Crystals of space group P3m1: calculated minimum optical phonon frequency, elastic constant C44 and Poisson's ratio

The table below lists the calculated minimum optical phonon frequency, elastic constant C44 and Poisson's ratio of 13 crystals of space group P3m1. All values were obtained with PBEsol in the unnamed plane-wave code.

```
crystal	min. optical phonon at Γ (cm⁻¹)	C44 (GPa)	Poisson's ratio
Mg2ZnCdO4	49	26.29	0.3773
MgZn2O3	55	40.29	0.3584
GaIn5Sb6	22	16.86	0.2946
NbSi3C4	88	49.38	0.2909
Al4PN3	99	63.33	0.2885
SiGe2Pb3	27	19.24	0.2869
TaSi3C4	83	67.86	0.2686
SiGe2Sn3	40	29.98	0.2493
Si2Ge3C	72	54.93	0.2419
MoSi3C4	113	108.42	0.2385
NbMo3CN3	139	276.51	0.2206
TiMo3CN3	138	255.82	0.2158
Si4GeC5	130	150.77	0.1759
```

In general, the elastic constant C44 is lower where the Poisson's ratio is higher, although the trend is not strict. The trend does not hold for MgZn2O3 and SiGe2Pb3. Although the Poisson's ratio of MgZn2O3, 0.3584, is higher than that of SiGe2Pb3, 0.2869, its elastic constant C44 is higher, at 40.29 GPa against 19.24 GPa.